UPET was used to calculate the shear modulus, longitudinal speed of sound and elastic constant C12 of 13 crystals of space group Fm-3m with PET-OMat-S, and the results were entered in the table.

```
crystal    shear modulus (GPa)  longitudinal speed of sound (km/s)  C12 (GPa)
Ca2NiMoO6                65.13                                 7.1         91
La2AlFeO6               110.06                                 6.8         98
Ni7Sb                    66.21                                 5.3        150
Pd7W                     74.28                                 4.8        167
Mo3Te                    25.19                                 4.5        159
Pd7Sb                    37.89                                 4.2        136
Rb2KScF6                 13.94                                 4.0         13
Pt7Sb                    31.56                                 3.6        190
Cs2NaInF6                16.95                                 3.5         24
VAu7                     16.26                                 3.0        125
Au7Mo                    15.11                                 3.0        124
Rb2SiF6                   7.53                                 2.9         13
Rb2WI6                    4.70                                 1.8          7
```

The highest longitudinal speed of sound was calculated for Ca2NiMoO6, at 7.1 km/s, and the lowest longitudinal speed of sound for Rb2WI6, at 1.8 km/s. The table showed a tendency for crystals of higher shear modulus to have a higher longitudinal speed of sound. An exception was Pd7W: its shear modulus of 74.28 GPa was higher than the 65.13 GPa of Ca2NiMoO6, yet its longitudinal speed of sound, 4.8 km/s, was lower than that of Ca2NiMoO6, 7.1 km/s. In the series Ni7Sb 5.3 km/s, Pd7Sb 4.2 km/s, Pt7Sb 3.6 km/s, each replacement by the next element down the same group lowered the longitudinal speed of sound. A mean longitudinal speed of sound of 2.9 km/s was found for the 3 crystals that contain rubidium, compared with 4.6 km/s for the remainder.